## Calculated defect formation energy, maximum shift of a host atom and outward shift of the neighbours of point defects in crystals that contain silicon

The table below lists the defect formation energy, maximum shift of a host atom and outward shift of the neighbours of 8 point defects in crystals that contain silicon, calculated with PET-OMat-S in UPET 0.3.1.

\begin{tabular}{lrrrrr}
\hline
crystal & crystal structure & defect & defect formation energy (eV) & max. shift of a host atom (Å) & mean outward shift of neighbours (Å) \\
\hline
SiO2 & P4\_2/mnm & O vacancy, cell of 23 atoms & 2.45 & 0.09 & -0.062 \\
HfTa2Si6 & C222 & Ta-on-Hf antisite, cell of 36 atoms & -0.08 & 0.05 & -0.032 \\
HfPdSi & Pnma & Hf vacancy, cell of 23 atoms & 3.32 & 0.09 & -0.023 \\
VNiSi & half-Heusler & V-on-Ni antisite, cell of 24 atoms & 1.55 & 0.02 & 0.001 \\
SiGe & P3m1 & Ge-on-Si antisite (site 1 of 4), cell of 32 atoms & 0.05 & 0.04 & 0.038 \\
SiP2 & Pa-3 & P vacancy, cell of 23 atoms & 1.68 & 0.18 & 0.052 \\
SiS2 & I-42d & S-on-Si antisite, cell of 24 atoms & 5.24 & 0.49 & 0.131 \\
SiSnC2 & P-4m2 & Sn-on-Si antisite, cell of 32 atoms & 1.86 & 0.23 & 0.230 \\
\hline
\end{tabular}

- Crystals with a larger maximum shift of a host atom mostly have a higher defect formation energy as well.
- The V-on-Ni antisite in VNiSi and the Ta-on-Hf antisite in HfTa2Si6 break the rule: the Ta-on-Hf antisite in HfTa2Si6 has a larger maximum shift of a host atom (0.05 Å against 0.02 Å) and still a lower defect formation energy (−0.08 eV against 1.55 eV).
- Take one more pair, the Sn-on-Si antisite in SiSnC2 and the Hf vacancy in HfPdSi. The maximum shift of a host atom is 0.23 Å for the Sn-on-Si antisite in SiSnC2 and 0.09 Å for the Hf vacancy in HfPdSi, so the Sn-on-Si antisite in SiSnC2 has the larger maximum shift of a host atom. Still, the defect formation energy of the Sn-on-Si antisite in SiSnC2 (1.86 eV) is lower than that of the Hf vacancy in HfPdSi (3.32 eV).
- Among these crystals, the Ta-on-Hf antisite in HfTa2Si6 has the lowest defect formation energy (−0.08 eV) and the S-on-Si antisite in SiS2 the highest (5.24 eV).

The defect energies are for neutral defects, with atoms exchanged with the pure elements.